This table holds distance to the site's neighbours and maximum gap near the Fermi level of 11 aluminium-doped crystals. None of it is measured. I calculated everything with PBE in GPAW.

```
crystal    crystal structure                                                                defect  mean distance to neighbours (Å)  max. gap near the Fermi level (eV)
CdZnS2                  P3m1                                            Al-doped, cell of 36 atoms                            2.339                               1.274
SiGe                      Pm                                            Al-doped, cell of 24 atoms                            2.449                               0.347
Mg3ZnF8                 Pmmm                                            Al-doped, cell of 36 atoms                            1.869                               4.806
Si5Ge                   P3m1                                            Al-doped, cell of 36 atoms                            2.436                               0.319
CdSe                wurtzite                                            Al-doped, cell of 36 atoms                            2.470                               0.541
Si3Ge7                   R3m                                            Al-doped, cell of 30 atoms                            2.462                               0.237
BaGeF6                  R-3m  Al-doped, +1.6% biaxial strain in the (0001) plane, cell of 32 atoms                            1.833                               5.546
MnHgTe2                P-4m2                                            Al-doped, cell of 32 atoms                            2.684                               0.701
BN                         –                                     Al-doped, sheet, cell of 32 atoms                            1.736                               3.828
Mg5Zn3O8                C2/m                                            Al-doped, cell of 32 atoms                            1.984                               2.246
MgZn2CdS4                R3m                                            Al-doped, cell of 32 atoms                            2.337                               1.577
```

- The distance to the site's neighbours is largest for Al-doped MnHgTe2, with 2.684 Å, and smallest for Al-doped BN, with 1.736 Å.
- Crystals with a larger maximum gap near the Fermi level mostly have a smaller distance to the site's neighbours.
- One exception: Al-doped MnHgTe2 has a larger maximum gap near the Fermi level than Al-doped Si5Ge, 0.701 eV against 0.319 eV, but its distance to the site's neighbours is larger, 2.684 Å against 2.436 Å.
- I split the table: 3 crystals contain silicon, with a mean distance to the site's neighbours of 2.449 Å. The rest have a mean of 2.156 Å.